Crystals that contain germanium: calculated volume per atom and formation energy

Using VASP 6.6.1 with MS2, I calculated the volume per atom and formation energy of 8 crystals that contain germanium, as listed below. Unlike the other columns, the mean atomic mass came from the formula alone.

```
crystal   structure  mean atomic mass (u)  volume per atom (Å³)  formation energy (eV/atom)
Ge5Sn2Pb       P3m1                 101.0                 27.66                        0.17
GeTe      rock salt                 100.1                 25.65                       -0.08
MoGe2        I4/mmm                  80.4                 14.79                       -0.26
NbGe2        I4/mmm                  79.4                 15.85                       -0.38
SiGe2Sn         R3m                  73.0                 24.82                        0.10
HfGeO4     I4_1/amd                  52.5                 11.45                       -2.80
Si3Ge4C        P3m1                  48.3                 18.96                        0.37
TiGeO3         Amm2                  33.7                 12.02                       -2.31
```

The smallest volume per atom belonged to HfGeO4 (11.45 Å³) and the largest volume per atom to Ge5Sn2Pb (27.66 Å³). There was a general tendency for a larger volume per atom to go with a higher formation energy. GeTe and Si3Ge4C did not fit this. The volume per atom of GeTe was larger (25.65 Å³ against 18.96 Å³), but its formation energy was lower, -0.08 eV/atom against 0.37 eV/atom.